Here are density and minimum optical phonon frequency for 9 crystals that contain nitrogen. The calculations used PET-OMAD-S and were carried out in UPET 0.3.1. The column of mean atomic mass comes from the chemical formula alone.

```json
[
  {"crystal": "Sc3Al2N5", "structure": "I4/mmm", "density (g/cm³)": 4.23, "mean atomic mass (u)": 25.9, "min. optical phonon at Γ (cm⁻¹)": 142.8},
  {"crystal": "AlGa3B2N6", "structure": "Cm", "density (g/cm³)": 5.08, "mean atomic mass (u)": 28.5, "min. optical phonon at Γ (cm⁻¹)": 82.1},
  {"crystal": "Sc3B2N5", "structure": "I4/mmm", "density (g/cm³)": 3.81, "mean atomic mass (u)": 22.7, "min. optical phonon at Γ (cm⁻¹)": -671.8},
  {"crystal": "VMoN2", "structure": "P4/mmm", "density (g/cm³)": 7.86, "mean atomic mass (u)": 43.7, "min. optical phonon at Γ (cm⁻¹)": -358.9},
  {"crystal": "ZrTiNb4N6", "structure": "C2", "density (g/cm³)": 7.82, "mean atomic mass (u)": 49.6, "min. optical phonon at Γ (cm⁻¹)": -111.8},
  {"crystal": "Sc3Ga2N5", "structure": "I4/mmm", "density (g/cm³)": 5.41, "mean atomic mass (u)": 34.4, "min. optical phonon at Γ (cm⁻¹)": 84.8},
  {"crystal": "Zn3SbN", "structure": "Pm-3m", "density (g/cm³)": 7.35, "mean atomic mass (u)": 66.4, "min. optical phonon at Γ (cm⁻¹)": -53.9},
  {"crystal": "Y2ScAlN4", "structure": "Pmm2", "density (g/cm³)": 4.49, "mean atomic mass (u)": 38.2, "min. optical phonon at Γ (cm⁻¹)": -280.3},
  {"crystal": "AlB3Sb2N2", "structure": "Pmm2", "density (g/cm³)": 4.97, "mean atomic mass (u)": 41.4, "min. optical phonon at Γ (cm⁻¹)": 47.7}
]
```

The minimum optical phonon frequency does not follow the mean atomic mass in any clear way here.

A negative value in the phonon table stands for an imaginary frequency. An imaginary frequency means the structure is not stable in this form.